We calculated the band gaps of 10 crystals of space group I-4m2 with r2SCAN. The calculations were run in GPAW 26.7.0. The results are in the table. We did not calculate the mean atomic mass. It comes directly from the formula of each crystal.

| crystal | mean atomic mass (u) | band gap (eV) |
|---|---|---|
| Au4NF | 137 | 0.0 |
| TlAgSe2 | 118 | 0.0 |
| ZrHfSe4 | 98 | 0.3 |
| Ga2InSb2P | 88 | 0.3 |
| RbCuAgBr4 | 82 | 0.0 |
| Al2GaSb3 | 81 | 1.1 |
| Si2Ge3Sn | 65 | 0.4 |
| SiGe2 | 58 | 0.7 |
| Hf2SiSnO8 | 53 | 4.2 |
| Y2VPO8 | 32 | 3.4 |

The mean atomic mass and the band gap tend to move in opposite directions. A crystal with a higher mean atomic mass usually has a smaller band gap. ZrHfSe4 does not fit the trend when compared with RbCuAgBr4. It has the higher mean atomic mass of the two (98 u and 82 u). However, its band gap is larger (0.3 eV and 0.0 eV).